## Calculated Young's modulus, mean nearest-neighbour distance, elastic constant C44 and elastic constant C11 of crystals of space group Fd-3m

The following table gives the Young's modulus, mean nearest-neighbour distance, elastic constant C44 and elastic constant C11 for 14 crystals of space group Fd-3m. Every entry is the result of an r2SCAN calculation performed with the unnamed plane-wave code.

| crystal | Young's modulus (GPa) | mean nearest-neighbour distance (Å) | C44 (GPa) | C11 (GPa) |
|---|---|---|---|---|
| LiAl | 96.24 | 2.7464 | 61.7 | 79.5 |
| TaAgO3 | 179.23 | 2.1071 | 80.3 | 217.3 |
| AgNbO3 | 156.77 | 2.1073 | 69.8 | 197.6 |
| SnSe2 | 58.59 | 2.7215 | 30.3 | 59.0 |
| AgSbO3 | 191.52 | 2.0906 | 83.1 | 233.2 |
| VAgO3 | 136.04 | 1.9900 | 66.5 | 207.0 |
| Ti2C | 206.34 | 2.1019 | 125.5 | 205.0 |
| Ge3N4 | 438.29 | 1.9212 | 243.5 | 404.2 |
| LiGa | 92.84 | 2.6717 | 56.0 | 80.6 |
| Co | 246.25 | 2.4179 | 114.5 | 300.0 |
| AgPO3 | 270.48 | 1.8530 | 121.1 | 342.6 |
| Pd | 145.23 | 2.7063 | 68.6 | 213.7 |
| LiZn | 74.87 | 2.6405 | 51.1 | 65.5 |
| SnS2 | 73.15 | 2.5778 | 38.5 | 72.0 |

Of the crystals in the table, LiAl has the largest mean nearest-neighbour distance, 2.7464 Å, and AgPO3 the smallest, 1.8530 Å. There is a tendency, though not a strict one, for the mean nearest-neighbour distance to decrease as the Young's modulus increases.

I note an exception in Co and VAgO3. Although Co has a higher Young's modulus (246.25 GPa) than VAgO3 (136.04 GPa), its mean nearest-neighbour distance of 2.4179 Å is larger than the 1.9900 Å found for VAgO3. I find another exception in LiAl and SnS2. With a Young's modulus of 96.24 GPa, LiAl exceeds SnS2 (73.15 GPa), but the mean nearest-neighbour distance of LiAl, 2.7464 Å, is larger than the 2.5778 Å found for SnS2.